## Tabulated density of states near the Fermi level and net spin moment per atom of crystals that contain chlorine

The following table contains calculated values of the density of states near the Fermi level and net spin moment per atom for 19 crystals that contain chlorine. The calculations were performed in VASP 6.6.1 with rev-vdW-DF2.

```
crystal           DOS within 0.2 eV of the Fermi level (states/eV per atom)  net moment per atom (μB)
ZrTiCl6 (P-31m)                                                       0.519                      0.07
MnCrCl6 (R3)                                                          0.668                      0.12
ReCl6 (R-3)                                                           0.630                      0.14
CrNiCl6 (R3)                                                          0.857                      0.24
FeCl3 (P6_3/mcm)                                                      0.711                      0.25
CrRuCl6 (R3)                                                          0.797                      0.25
CoSnCl6 (R3)                                                          0.816                      0.38
Co2PCl (R3m)                                                          0.490                      0.38
CdFeCl4 (C2/m)                                                        0.656                      0.67
AlFeCl2O2 (Pmm2)                                                      0.572                      0.68
MnInPCl (R3m)                                                         0.642                      0.68
FePdAsCl (Pmm2)                                                       0.858                      0.71
FeCuCl4 (C2/m)                                                        0.608                      0.83
CrAsCl (P3m1)                                                         1.284                      1.05
Cr2TeCl2O (Pmm2)                                                      0.589                      1.09
Fe2AsCl (P4mm)                                                        0.513                      1.16
FeClO (Pmmn)                                                          1.065                      1.30
FeCl2 (P-3m1)                                                         0.808                      1.33
MnFeCl4 (C2/m)                                                        0.670                      1.50
```

Within this set of crystals, the net spin moment per atom shows no evident dependence on the density of states near the Fermi level. For CoSnCl6 and FeCl2, the density of states near the Fermi level differs only slightly (0.816 states/eV per atom against 0.808 states/eV per atom), whereas the net spin moment per atom differs markedly (0.38 μB against 1.33 μB).